Below are calculated band gap, electron affinity and ionisation energy for 7 films with (11-20) faces. The method throughout is HSE06@PBE, and the code is GPAW. Keep in mind that the geometries were taken from a PBE relaxation done beforehand.

| crystal | crystal structure | film | band gap (eV) | electron affinity (eV) | ionisation energy (eV) |
|---|---|---|---|---|---|
| BeTe(11-20) | wurtzite | 12.0 Å | 3.0 | 2.74 | 5.7 |
| Al2GaSb2As(11-20) | P3m1 | 4.3 Å | 2.1 | 3.41 | 5.5 |
| GaAlP2(11-20) | R3m | 7.8 Å | 2.1 | 3.95 | 6.0 |
| ZnCd2Te3(11-20) | P3m1 | 6.9 Å | 2.2 | 3.56 | 5.8 |
| RbLuSe2(11-20) | R-3m | 8.3 Å | 3.0 | 2.03 | 5.1 |
| ZnS(11-20) | wurtzite | 7.7 Å | 3.8 | 3.31 | 7.1 |
| AlAuO2(11-20) | P6_3/mmc | 7.3 Å | 1.6 | 3.65 | 5.3 |

No crystal in the table has a band gap above that of ZnS(11-20) (3.8 eV) or below that of AlAuO2(11-20) (1.6 eV). There is a rough trend in the table: a larger electron affinity mostly comes with a smaller band gap.

An exception to watch for is ZnS(11-20). Its electron affinity of 3.31 eV is above the 2.03 eV of RbLuSe2(11-20), and still its band gap (3.8 eV) is larger than that of RbLuSe2(11-20) (3.0 eV). The 3 crystals that contain aluminium have a mean band gap of 1.9 eV. The others average 3.0 eV.